Lattice parameter a, longitudinal speed of sound and birefringence of crystals of space group I-4 that contain oxygen

The 10 crystals of space group I-4 that contain oxygen in this table are compared by lattice parameter a, longitudinal speed of sound and birefringence. The calculations used PBEsol and were run in the unnamed code.

\begin{tabular}{lrrr}
\hline
crystal & a (Å) & longitudinal speed of sound (km/s) & birefringence, extraordinary less ordinary index \\
\hline
YScV2O8 & 4.9225 & 7.2 & -0.1351 \\
LuYV2O8 & 4.9795 & 6.3 & -0.1112 \\
ZrHfGe2O8 & 4.8599 & 7.0 & -0.0649 \\
LiPbBO4 & 4.8259 & 4.5 & 0.1075 \\
GaPO4 & 4.9305 & 4.1 & 0.0133 \\
YV2InO8 & 4.9525 & 6.5 & -0.1215 \\
AlPO4 & 5.0354 & 4.7 & 0.0037 \\
BPO4 & 4.3787 & 7.0 & 0.0065 \\
BeSeO4 & 4.7002 & 4.5 & 0.0277 \\
HfGe2SnO8 & 4.8364 & 6.4 & -0.0511 \\
\hline
\end{tabular}

As a rule, a higher birefringence goes with a lower longitudinal speed of sound, though not in every case. The tendency does not hold for BPO4 and LuYV2O8. The birefringence of BPO4, 0.0065, is higher than that of LuYV2O8, -0.1112, but its longitudinal speed of sound, 7.0 km/s, is higher than the 6.3 km/s of LuYV2O8. Of the crystals listed, LiPbBO4 has the highest birefringence, 0.1075, and YScV2O8 has the lowest, -0.1351. Among the 3 crystals that contain vanadium, the birefringence averages -0.1226, and among the others it averages 0.0061. In the series BPO4 0.0065, AlPO4 0.0037, GaPO4 0.0133, one element moves down its group at each step, but the birefringence does not change in one direction throughout.